Table of distance to the site's neighbours, gap between filled and empty levels and change in volume per atom for point defects in crystals that contain phosphorus

The values in the following table are distance to the site's neighbours, gap between filled and empty levels and change in volume per atom for 8 point defects in crystals that contain phosphorus, all computed with HSE06 in the unnamed plane-wave code.

| crystal | crystal structure | defect | mean distance to neighbours (Å) | gap between filled and empty levels (eV) | change in volume (%) |
|---|---|---|---|---|---|
| Na3InP2O8 | C2/m | Se-doped, cell of 42 atoms | 2.18 | 4.5 | 4.8 |
| CuPN2 | I-42d | 10% Mo | 1.90 | 1.9 | 2.8 |
| SrRuP2O8 | C2/m | Ge-doped, cell of 36 atoms | 1.75 | 0.3 | 1.5 |
| CaP | P-62m | Sb-doped, cell of 72 atoms | 2.58 | 1.0 | 1.0 |
| AlSiP3 | Pnma | As-doped, cell of 40 atoms | 2.35 | 0.8 | 0.5 |
| Ga7SbAs3P3 | Imm2 | Fe-doped, cell of 28 atoms | 2.43 | 0.5 | 0.1 |
| ZnAlPS | R3m | B-doped, cell of 64 atoms | 2.03 | 0.0 | -1.3 |
| YP5 | P2_1/m | Hf-doped, cell of 36 atoms | 2.83 | 0.0 | -2.6 |

In most pairs of crystals, the one with the larger gap between filled and empty levels also has the larger change in volume per atom. Compare As-doped AlSiP3 and Ge-doped SrRuP2O8: gap between filled and empty levels 0.8 eV and 0.3 eV, change in volume per atom 0.5 % and 1.5 %. Here the crystal with the larger gap between filled and empty levels has the smaller change in volume per atom, against the trend.